**Table of ionisation energy and minimum direct gap, films that contain gallium**

For 14 films that contain gallium, the ionisation energy and minimum direct gap were calculated in VASP 6.6.1 with PBE. The results are tabulated here.

| crystal | crystal structure | film | ionisation energy (eV) | minimum direct gap (eV) |
|---|---|---|---|---|
| Ga2O3(10-11) | R-3c | 6.3 Å | 7.604 | 2.39 |
| GaAlP2(11-20) | P3m1 | 3.9 Å | 5.872 | 2.21 |
| GaCuS2(110) | I-42d | 3.8 Å | 5.754 | 2.16 |
| NaGaSe2(101) | I4/mcm | 9.9 Å | 5.365 | 2.00 |
| AlGaS3(001) | C2/m | 20.6 Å | 6.497 | 1.56 |
| Al3Ga2Sb3As2(010) | Cm | 4.3 Å | 5.191 | 1.49 |
| Al3Ga2As5(100) | I-4m2 | 8.1 Å | 5.201 | 1.44 |
| GaIn3N4(010) | Cm | 3.5 Å | 5.375 | 1.38 |
| Ga2InAsP2(100) | Imm2 | 8.1 Å | 5.125 | 1.35 |
| GaInBiAs(11-20) | R3m | 4.5 Å | 4.705 | 1.34 |
| Ga2Se3(010) | – | 12 Å, Se at the surface | 5.439 | 1.28 |
| Al3GaSb4(11-20) | R3m | 11.0 Å | 4.744 | 0.82 |
| Al3Ga2InSb6(100) | C2 | 20.0 Å | 4.658 | 0.68 |
| GaAuTeS(11-20) | R3m | 6.4 Å | 4.975 | 0.47 |

Where the minimum direct gap is larger, the ionisation energy is usually higher too. One case against the trend: for Al3Ga2Sb3As2(010) the minimum direct gap is 1.49 eV and the ionisation energy is 5.191 eV, for Ga2Se3(010) the minimum direct gap is 1.28 eV and the ionisation energy is 5.439 eV. The larger minimum direct gap here comes with the lower ionisation energy. Likewise, GaCuS2(110) has a larger minimum direct gap than AlGaS3(001) (2.16 eV, 1.56 eV), and still its ionisation energy of 5.754 eV is lower than the 6.497 eV found for AlGaS3(001).